Below are maximum atomic spin moment and gap between filled and empty levels of 9 lanthanum-doped crystals. They come from PBEsol calculations run in the unnamed plane-wave code.

| crystal | crystal structure | defect | max. spin moment of an atom (μB) | gap between filled and empty levels (eV) |
|---|---|---|---|---|
| Gd2O3 | P-3m1 | La-doped, cell of 30 atoms | 6.77 | 3.005 |
| LiNbO3 | R3c | La-doped, cell of 40 atoms | 0.47 | 0.000 |
| Sr2GeO4 | Ama2 | La-doped, cell of 28 atoms | 0.16 | 0.094 |
| TiO2 | I4_1/amd | La-doped, cell of 30 atoms | 0.17 | 0.000 |
| ZrHfTi2O8 | Pm | La-doped, cell of 48 atoms | 0.40 | 0.211 |
| ZrO2 | I4_1/amd | La-doped, cell of 54 atoms | 0.11 | 0.000 |
| WO3 | P4/nmm | La-doped, cell of 32 atoms | 0.84 | 0.305 |
| ZrHf2TiO8 | P-42m | La-doped, cell of 48 atoms | 0.06 | 0.000 |
| HfTi2VO8 | P2 | La-doped, cell of 48 atoms | 0.64 | 0.058 |

Sorting by the maximum atomic spin moment roughly sorts the crystals by the gap between filled and empty levels as well, in the same direction. One exception involves La-doped LiNbO3 and La-doped Sr2GeO4. Of the two, La-doped LiNbO3 has the larger maximum atomic spin moment, 0.47 μB to 0.16 μB. Its gap between filled and empty levels, at 0.000 eV, is smaller than the 0.094 eV of La-doped Sr2GeO4.